With PBEsol in VASP 6.6.1, the density of states near the Fermi level, mean nearest-neighbour distance and density were calculated for 10 crystals that contain copper, and the table collects the results.

```json
[
  {"crystal": "Cu2SnBi", "structure": "P-6m2", "DOS within 0.2 eV of the Fermi level (states/eV per atom)": 0.39, "mean nearest-neighbour distance (Å)": 2.610, "density (g/cm³)": 9.6},
  {"crystal": "InCuTe2", "structure": "R3m", "DOS within 0.2 eV of the Fermi level (states/eV per atom)": 0.13, "mean nearest-neighbour distance (Å)": 2.619, "density (g/cm³)": 6.1},
  {"crystal": "LiCuO4", "structure": "Amm2", "DOS within 0.2 eV of the Fermi level (states/eV per atom)": 0.67, "mean nearest-neighbour distance (Å)": 1.846, "density (g/cm³)": 4.1},
  {"crystal": "MnCrInCu", "structure": "P4mm", "DOS within 0.2 eV of the Fermi level (states/eV per atom)": 0.72, "mean nearest-neighbour distance (Å)": 2.627, "density (g/cm³)": 7.9},
  {"crystal": "TiCo3Cu4", "structure": "P3m1", "DOS within 0.2 eV of the Fermi level (states/eV per atom)": 0.71, "mean nearest-neighbour distance (Å)": 2.476, "density (g/cm³)": 8.6},
  {"crystal": "CdCu2SiO4", "structure": "P-3m1", "DOS within 0.2 eV of the Fermi level (states/eV per atom)": 0.42, "mean nearest-neighbour distance (Å)": 1.886, "density (g/cm³)": 5.8},
  {"crystal": "MgHfCu2S4", "structure": "P-3m1", "DOS within 0.2 eV of the Fermi level (states/eV per atom)": 0.44, "mean nearest-neighbour distance (Å)": 2.207, "density (g/cm³)": 4.7},
  {"crystal": "In2NiCu2Ag3", "structure": "Amm2", "DOS within 0.2 eV of the Fermi level (states/eV per atom)": 0.37, "mean nearest-neighbour distance (Å)": 2.697, "density (g/cm³)": 9.9},
  {"crystal": "Cu3SbS4", "structure": "I-42m", "DOS within 0.2 eV of the Fermi level (states/eV per atom)": 0.25, "mean nearest-neighbour distance (Å)": 2.289, "density (g/cm³)": 4.8},
  {"crystal": "Cu2AuSn", "structure": "Heusler", "DOS within 0.2 eV of the Fermi level (states/eV per atom)": 0.26, "mean nearest-neighbour distance (Å)": 2.716, "density (g/cm³)": 11.9}
]
```

The density and the mean nearest-neighbour distance tend to increase together across the table. An exception is Cu2SnBi: its density is higher than that of MnCrInCu (9.6 g/cm³ against 7.9 g/cm³), yet its mean nearest-neighbour distance is smaller (2.610 Å against 2.627 Å). TiCo3Cu4 and InCuTe2 form another exception. Although the density of TiCo3Cu4 is higher (8.6 g/cm³ against 6.1 g/cm³), its mean nearest-neighbour distance is smaller (2.476 Å against 2.619 Å). The density ranges from 4.1 g/cm³ for LiCuO4 to 11.9 g/cm³ for Cu2AuSn.